Using GPAW 26.7.0 at the LDA level, we obtain the minimum direct gaps of 10 crystals of three elements, listed in the table. The crystal structures stem from an earlier relaxation with PBEsol. The mean atomic mass does not come from the calculations. It follows from the formula.

```
crystal,mean atomic mass (u),minimum direct gap (eV)
Pb3Te2Se (I4/mmm),159,0.35
K2HgO2 (I4/mmm),62,2.14
AlIn2N3 (Cmc2_1),50,0.98
CsAlO2 (Fd-3m),48,4.36
CdTiO3 (Imma),42,1.89
V2ZnO6 (C2/m),29,2.17
YAl3O6 (R3),27,5.00
Li3VO4 (Pmn2_1),17,4.05
LiAlO2 (Pna2_1),16,5.17
LiBO2 (P2_1/c),12,5.59
```

In most cases a higher mean atomic mass comes with a smaller minimum direct gap. A comparison of CsAlO2 and V2ZnO6 runs against this tendency. CsAlO2 has the higher mean atomic mass of the two (48 u against 29 u), while its minimum direct gap (4.36 eV) is larger than that of V2ZnO6 (2.17 eV).